**Point defects in crystals that contain palladium and their maximum atomic spin moment, density of states near the Fermi level and defect formation energy**

Below are 7 point defects in crystals that contain palladium. For each, the maximum atomic spin moment, density of states near the Fermi level and defect formation energy are given. The values come from PBEsol calculations in the unnamed code.

\begin{tabular}{lrrrrr}
\hline
crystal & crystal structure & defect & max. spin moment of an atom (μB) & DOS within 0.4 eV of the Fermi level (states/eV per atom) & defect formation energy (eV) \\
\hline
Fe12PdPt3 & I4/mmm & Pt vacancy (site 2 of 2), cell of 31 atoms & 2.675 & 1.186 & 3.125 \\
Fe6Co3Ni2Pd & Cmmm & Co vacancy (next to 8 Fe, 3 Ni and 1 Pd), cell of 23 atoms & 2.681 & 1.037 & 1.900 \\
Fe4Co3Pd & Im-3m & Fe vacancy, cell of 31 atoms & 2.811 & 0.779 & 0.921 \\
FePd3 & Cu3Au type & Fe-on-Pd antisite, cell of 32 atoms & 3.260 & 0.940 & 0.547 \\
MnPd2 & Pnma & Mn-on-Pd antisite (site 1 of 2), cell of 24 atoms & 3.732 & 0.540 & 0.351 \\
NiPd & C2/m & Pd-on-Ni antisite (next to 7 Ni and 5 Pd), cell of 24 atoms & 0.842 & 1.429 & -0.001 \\
FeNi4Pd2Pt & P4mm & Fe-on-Ni antisite (next to 4 Ni, 4 Pd and 4 Pt), cell of 32 atoms & 2.976 & 1.154 & -0.265 \\
\hline
\end{tabular}

The density of states near the Fermi level ranges from 0.540 states/eV per atom for the Mn-on-Pd antisite in MnPd2 to 1.429 states/eV per atom for the Pd-on-Ni antisite in NiPd. As a rule, the maximum atomic spin moment is smaller where the density of states near the Fermi level is higher. The rule is not strict. Compare the Fe-on-Pd antisite in FePd3 and the Fe vacancy in Fe4Co3Pd. The density of states near the Fermi level of the Fe-on-Pd antisite in FePd3 is higher: 0.940 states/eV per atom against 0.779 states/eV per atom. But its maximum atomic spin moment is larger: 3.260 μB against 2.811 μB. Of the crystals listed, 3 contain nickel. Mean density of states near the Fermi level: 1.207 states/eV per atom. Mean for the remainder: 0.861 states/eV per atom. The defects have no charge, and the pure elements serve as the source and sink of atoms.